## Table of Young's modulus and mean nearest-neighbour distance: crystals that contain germanium

Listed below are 11 crystals that contain germanium together with their Young's modulus and mean nearest-neighbour distance. The values come from BEEF-vdW calculations performed in VASP. Unlike the other columns, the mean atomic mass is obtained from the formula rather than from the calculations.

| crystal | Young's modulus (GPa) | mean atomic mass (u) | mean nearest-neighbour distance (Å) |
|---|---|---|---|
| TiZn2GeO6 (R3) | 215 | 34.7 | 1.9176 |
| Ca6SiGeO2 (Fm-3m) | 114 | 37.3 | 2.5706 |
| Ca6SiGeO2 (P4/mmm) | 114 | 37.3 | 2.5683 |
| RuGeO4 (Cmmm) | 265 | 39.6 | 1.9440 |
| Ca3GeO (Pm-3m) | 111 | 41.8 | 2.5781 |
| Fe2CoGe (F-43m) | 206 | 60.8 | 2.4798 |
| TaSi3Ge4 (P-43m) | 70 | 69.5 | 2.4704 |
| Ti4Pd3PtGe4 (P-43m) | 122 | 83.0 | 2.5896 |
| CuPd2Ge (Heusler) | 51 | 87.3 | 2.6712 |
| Ti4PdPt3Ge4 (P-43m) | 135 | 97.8 | 2.5916 |
| W2SiGe3 (Amm2) | 348 | 102.3 | 2.6728 |

Of all entries, W2SiGe3 shows the highest Young's modulus (348 GPa). At the other end stands CuPd2Ge, with 51 GPa. The Young's moduli and mean nearest-neighbour distances listed here do not follow each other in any evident way. For the 3 entries that contain palladium, the Young's modulus averages 103 GPa. The corresponding mean for the other entries is 180 GPa.